# Films with (11-20) faces that contain germanium, calculated minimum direct gap, electron affinity and ionisation energy

Below are minimum direct gap, electron affinity and ionisation energy of 7 films with (11-20) faces that contain germanium. We calculated them with GPAW 26.7.0 at the HSE06@PBE level. Before these calculations, all structures had been relaxed with r2SCAN.

| crystal | crystal structure | film | minimum direct gap (eV) | electron affinity (eV) | ionisation energy (eV) |
|---|---|---|---|---|---|
| SiGe3(11-20) | R3m | 6.0 Å, H-capped | 2.111 | 2.863 | 4.974 |
| GeTe(11-20) | R3m | 10.4 Å | 1.188 | 3.982 | 5.002 |
| GeSnTeSe(11-20) | R3m | 4.2 Å | 1.796 | 3.699 | 5.077 |
| Ge2SnTe2Se(11-20) | P3m1 | 6.3 Å | 1.344 | 4.008 | 5.156 |
| GeSnSeS(11-20) | R3m | 4.0 Å | 2.094 | 3.538 | 5.229 |
| SiGe(11-20) | wurtzite | 5.9 Å, H-capped | 3.266 | 2.603 | 5.451 |
| CsGeCl3(11-20) | R3m | 3.9 Å | 4.347 | 1.967 | 6.314 |

The minimum direct gap ranges from 1.188 eV for GeTe(11-20) to 4.347 eV for CsGeCl3(11-20). The minimum direct gap and the electron affinity tend to move in opposite directions. Ge2SnTe2Se(11-20) and GeTe(11-20) go against this tendency. Ge2SnTe2Se(11-20) has the larger minimum direct gap (1.344 eV against 1.188 eV), but its electron affinity is larger (4.008 eV against 3.982 eV). Averaged over the 3 crystals that contain tellurium, the minimum direct gap is 1.443 eV. For the rest it is 2.955 eV.